For 6 crystals of space group P2_1, the formation energy, band gap on the k-point mesh and volume per atom were calculated with PBE, using VASP. The table collects the results. Zero stands for any gap under 0.1 eV.

| crystal | formation energy (eV/atom) | gap on the k-point mesh (eV) | volume per atom (Å³) |
|---|---|---|---|
| CoSi3P3 | −0.333 | 1.23 | 15.5 |
| CrCoSi6P6 | −0.222 | 0.39 | 16.4 |
| CoGe3P3 | −0.208 | 0.93 | 17.0 |
| NiGe3P3 | −0.135 | 0.00 | 17.7 |
| VCdAu4 | 0.007 | 0.00 | 18.3 |
| CrCoSi6As6 | −0.069 | 0.36 | 18.4 |

In general, the formation energy is lower where the band gap on the k-point mesh is larger, though not in every case. Compare CoGe3P3 with CrCoSi6P6: a larger band gap on the k-point mesh for CoGe3P3 (0.93 eV against 0.39 eV) comes with a higher formation energy (−0.208 eV/atom against −0.222 eV/atom).

Densities from PBE are usually slightly too low, because its volumes come out slightly larger than measured.